Crystals of space group Imm2 that contain arsenic: volume per atom and band gap

Below are calculated volume per atom and band gap for 19 crystals of space group Imm2 that contain arsenic. Method: r2SCAN, program: VASP. The mean atomic mass column isn't a calculated result. It follows directly from the formula.

```
crystal      mean atomic mass (u)  volume per atom (Å³)  band gap (eV)
In3SbAs2                    102.7                30.647           0.00
In5As4P                      90.5                27.924           0.24
Ga3Sb2As5                    82.7                27.703           0.77
GaAsTeS2                     67.3                27.673           0.00
Ga2InSbAs2                   87.6                26.603           0.00
Ga2SbAs2P                    73.7                25.403           0.00
Al3SbAs2                     58.8                24.932           1.35
Al2InAs3                     65.6                24.541           1.63
Al3As2P                      43.6                22.030           1.78
Al2Ga3As2P3                  50.6                21.296           1.78
AlIn2As2N                    70.1                21.197           0.00
Ga3AsP2                      57.7                21.018           1.73
Al5AsP4                      33.4                20.933           1.76
Al3Ga2AsP4                   41.9                20.851           1.83
Cs2Al2As2O7                  44.7                18.896           4.04
Al3As2N                      40.8                17.764           0.23
TaNbAsP                      94.9                16.665           0.00
B3SbAs2                      50.7                15.105           0.98
As3N5                        36.9                11.364           1.58
```

In3SbAs2 has the largest volume per atom in the table at 30.647 Å³, and As3N5 the smallest at 11.364 Å³. There is a rough trend. A larger volume per atom usually comes with a higher mean atomic mass. This does not hold for Al3SbAs2 and TaNbAsP, though: the volume per atom of Al3SbAs2 is larger (24.932 Å³ compared with 16.665 Å³), yet its mean atomic mass is lower than that of TaNbAsP (58.8 u compared with 94.9 u). Averaged over the 3 crystals that contain nitrogen, the volume per atom is 16.775 Å³. For the rest it is 23.264 Å³.